## Crystals of space group P4/nmm, computed maximum zone-centre phonon frequency without LO shift and elastic constant C11

Below are 17 crystals of space group P4/nmm. For each, maximum zone-centre phonon frequency without LO shift and elastic constant C11 were calculated with SevenNet-0, using SevenNet.

| crystal | max. phonon at Γ, no LO shift (cm⁻¹) | C11 (GPa) |
|---|---|---|
| InAuBi | 106.83 | 62 |
| InAuSn | 110.62 | 56 |
| ThSbTe | 122.35 | 81 |
| InNiPd | 221.13 | 154 |
| YMnAs2 | 227.91 | 131 |
| PdIrGe | 242.51 | 178 |
| SrAgSCl | 243.11 | 55 |
| CoNiPt | 277.44 | 348 |
| NiPd2RuGe2 | 306.19 | 172 |
| BaZnNF | 412.01 | 86 |
| LaCrPO | 413.63 | 103 |
| ZrHfN2 | 457.23 | 388 |
| ZrMoN2 | 479.39 | 368 |
| YScN2 | 602.35 | 316 |
| NbWC | 607.44 | 346 |
| BaSrHfSnO6 | 793.24 | 265 |
| ZrCoBC | 1016.27 | 315 |

ZrHfN2 has the highest elastic constant C11 in the table, 388 GPa. The lowest elastic constant C11 belongs to SrAgSCl, with 55 GPa. Crystals with a higher elastic constant C11 mostly have a higher maximum zone-centre phonon frequency without LO shift as well. ZrHfN2 and ZrCoBC break the trend. The elastic constant C11 is higher for ZrHfN2 (388 GPa) than for ZrCoBC (315 GPa). The maximum zone-centre phonon frequency without LO shift is lower for ZrHfN2 (457.23 cm⁻¹) than for ZrCoBC (1016.27 cm⁻¹). Compare YScN2 and ZrCoBC. The elastic constant C11 is 316 GPa and 315 GPa, nearly equal. The maximum zone-centre phonon frequency without LO shift is 602.35 cm⁻¹ and 1016.27 cm⁻¹, clearly different. Of the crystals in the table, 3 contain zirconium. Mean elastic constant C11 of this group: 357 GPa. Mean elastic constant C11 of the others: 168 GPa.